This table gives density, volume per atom and density of states near the Fermi level for 7 crystals of space group P3m1 that contain selenium. They were computed in VASP 6.6.1 at the r2SCAN+rVV10 level.

| crystal | density (g/cm³) | volume per atom (Å³) | DOS within 0.2 eV of the Fermi level (states/eV per atom) |
|---|---|---|---|
| Sn2TeSeS2 | 5.42 | 25.953 | 0.190 |
| TaSn2Se4S2 | 6.15 | 23.970 | 0.270 |
| NbPtSe2S2 | 6.76 | 20.878 | 0.395 |
| Pd3TeSe5 | 7.54 | 20.601 | 0.410 |
| ZnGeSe | 6.22 | 19.323 | 0.301 |
| Sn2Te3Se | 6.34 | 30.518 | 0.497 |
| TiWSe2S2 | 6.28 | 19.988 | 0.297 |

The volume per atom is largest for Sn2Te3Se (30.518 Å³) and smallest for ZnGeSe (19.323 Å³). Within this table, the volume per atom does not follow the density in any clear way. Density is the mean atomic mass divided by the volume per atom. With mass in u and volume in Å³, multiplying by 1.6605 gives g/cm³. Of the crystals, 3 contain tin. Their mean volume per atom is 26.814 Å³, compared with 20.197 Å³ for the remainder.